### Table of elastic constant C33, longitudinal speed of sound and Young's modulus for crystals of three elements

Listed are 10 crystals of three elements with their elastic constant C33, longitudinal speed of sound and Young's modulus, all calculated with SevenNet-0 as implemented in SevenNet 0.13.0.

| crystal | C33 (GPa) | longitudinal speed of sound (km/s) | Young's modulus (GPa) |
|---|---|---|---|
| Sc3GaN4 (P4/mmm) | 366 | 8.95 | 316.1 |
| TiCrC2 (R-3m) | 463 | 8.51 | 275.8 |
| TaNb5N6 (P-6m2) | 477 | 6.79 | 240.0 |
| HfVN2 (P4/mmm) | 646 | 5.98 | 161.2 |
| HfTaO4 (P-4m2) | 253 | 4.85 | 147.2 |
| Nb2GeC (R-3m) | 251 | 5.80 | 146.8 |
| ScNi2Ge2 (I4/mmm) | 174 | 4.83 | 62.3 |
| Al2SbAs (P-4m2) | 82 | 4.66 | 58.0 |
| RbSrAu10 (P6/mmm) | 148 | 2.76 | 48.3 |
| InAg2Ge (P4/mmm) | 86 | 3.00 | 7.2 |

- HfVN2 has the highest elastic constant C33 in the table (646 GPa), and Al2SbAs has the lowest elastic constant C33 (82 GPa).
- The elastic constant C33 tends to follow the Young's modulus: a higher Young's modulus usually comes with a higher elastic constant C33.
- Compare Sc3GaN4 with HfVN2: the Young's modulus is 316.1 GPa against 161.2 GPa, while the elastic constant C33 is 366 GPa against 646 GPa, so the elastic constant C33 of Sc3GaN4 is lower despite its higher Young's modulus.
- The mean elastic constant C33 is 496 GPa for the 3 crystals that contain nitrogen and 208 GPa for all others.